For 17 films with (001) faces, the surface energy and mean nearest-neighbour distance were calculated with PET-MAD-S 1.6 using UPET, and the results are given below.

```
crystal        crystal structure    film  surface energy (J/m²)  mean nearest-neighbour distance (Å)
NiSi(001)                  P2_13   6.7 Å                  0.989                                2.309
Nb(001)                      bcc  21.5 Å                  2.505                                2.832
TiN(001)               rock salt  10.5 Å                  1.324                                2.068
SrWO4(001)                I4_1/a   8.9 Å                  0.544                                1.909
ZrSi(001)                   Pnma  10.6 Å                  2.325                                2.559
ZnWO4(001)                  P2/c   9.9 Å                  1.027                                1.824
HfSi(001)                   Pnma  10.4 Å                  2.404                                2.533
CaI2(001)                   Pnnm   6.8 Å                  0.337                                3.032
Ti3CN2(001)               I4/mmm   6.4 Å                  1.382                                2.079
Ta2MoSi6(001)               C222  19.6 Å                  2.320                                2.554
NbC(001)               rock salt  13.4 Å                  1.417                                2.177
In(001)                      fcc   7.0 Å                  0.371                                3.325
TiSi(001)                   Pnma   7.4 Å                  2.561                                2.444
IrTe2(001)                  Pa-3   6.5 Å                  0.363                                2.626
Li2PtF6(001)            P4_2/mnm   9.2 Å                  0.418                                1.930
W2MoSi6(001)                C222   6.6 Å                  2.047                                2.548
Mo(001)                      bcc   7.9 Å                  3.425                                2.645
```

In this table, mean nearest-neighbour distance and surface energy show no clear relation. With 2.626 Å and 2.645 Å, the mean nearest-neighbour distance of IrTe2(001) and Mo(001) is almost equal. Their surface energy differs clearly, 0.363 J/m² for IrTe2(001) and 3.425 J/m² for Mo(001). The 3 crystals that contain molybdenum have a mean surface energy of 2.597 J/m², the others a mean of 1.283 J/m².